**Band gap and effective electron mass: results for crystals of three elements**

For 15 crystals of three elements, we calculated band gap and effective electron mass with mBJ in VASP. The results are in the table. The relaxed structures come from PBE. The column with mean atomic mass needs no calculation. The formula fixes it.

| crystal | structure | band gap (eV) | mean atomic mass (u) | electron mass (mₑ) |
|---|---|---|---|---|
| CsKF2 | R-3m | 8.0 | 52.50 | 0.836 |
| Li3NO4 | Pnma | 7.9 | 12.35 | 1.797 |
| ZrHfO4 | Pban | 5.5 | 55.62 | 1.270 |
| YAlO3 | I4/mcm | 4.9 | 32.78 | 0.744 |
| HfSnO4 | P2/c | 4.8 | 60.20 | 0.619 |
| ScInO3 | Cm | 4.0 | 41.55 | 0.438 |
| AlIn3O6 | R3 | 3.4 | 46.74 | 0.303 |
| HfGeO4 | Cmmm | 3.2 | 52.52 | 0.412 |
| LiAg3I4 | C2/m | 2.4 | 104.77 | 0.415 |
| AlInO3 | I4/mcm | 2.3 | 37.96 | 0.307 |
| Zn5HgS6 | P3m1 | 2.1 | 59.99 | 0.347 |
| LiBiO3 | C2/c | 1.9 | 52.78 | 0.593 |
| YGa2N3 | Immm | 1.9 | 45.06 | 0.183 |
| HgPbSe2 | P3m1 | 1.0 | 141.43 | 0.218 |
| MnPbO4 | Cmmm | 0.4 | 54.36 | 0.236 |

Where the effective electron mass is larger, the band gap is usually larger too. The trend fails for LiBiO3 and AlIn3O6. LiBiO3 has the larger effective electron mass of the two, 0.593 mₑ against 0.303 mₑ. Still, its band gap is smaller, at 1.9 eV against 3.4 eV. The largest band gap is found for CsKF2 (8.0 eV), the smallest band gap for MnPbO4 (0.4 eV).